This table covers 11 films with (010) faces. For each one it gives the minimum direct gap, mean nearest-neighbour distance and ionisation energy. We calculated these with PBEsol, using Quantum ESPRESSO 7.5.

```
crystal,crystal structure,film,minimum direct gap (eV),mean nearest-neighbour distance (Å),ionisation energy (eV)
Rb2S(010),Pnma,7.6 Å,1.47,3.108,2.84
BaSr4O5(010),Immm,10.4 Å,2.41,2.496,3.55
Na3In2CoO6(010),C2/m,14.1 Å,0.60,2.078,3.63
ZrS2(010),P2_1/c,6.3 Å,1.04,2.415,4.40
Mg2CdO3(010),Immm,8.9 Å,1.84,2.141,5.02
Bi2O3(010),P2_1/c,16.2 Å,2.29,2.152,5.07
MgZn2Se3(010),Imm2,18.3 Å,1.84,2.439,6.01
PbF2(010),Pnma,5.8 Å,4.37,2.374,6.15
SiGeN2O(010),Cc,5.6 Å,2.13,1.676,6.40
TiO2(010),Pbcn,5.5 Å,2.84,1.828,7.40
Si3GeO8(010),Immm,9.0 Å,3.04,1.749,7.76
```

Crystals with a higher ionisation energy mostly have a larger minimum direct gap as well. This is a trend, not a strict rule. The trend does not hold for MgZn2Se3(010) and BaSr4O5(010). MgZn2Se3(010) has an ionisation energy of 6.01 eV and BaSr4O5(010) one of 3.55 eV. Still, the minimum direct gap of MgZn2Se3(010) is smaller: 1.84 eV against 2.41 eV. The largest minimum direct gap belongs to PbF2(010), with 4.37 eV. The smallest minimum direct gap belongs to Na3In2CoO6(010), with 0.60 eV.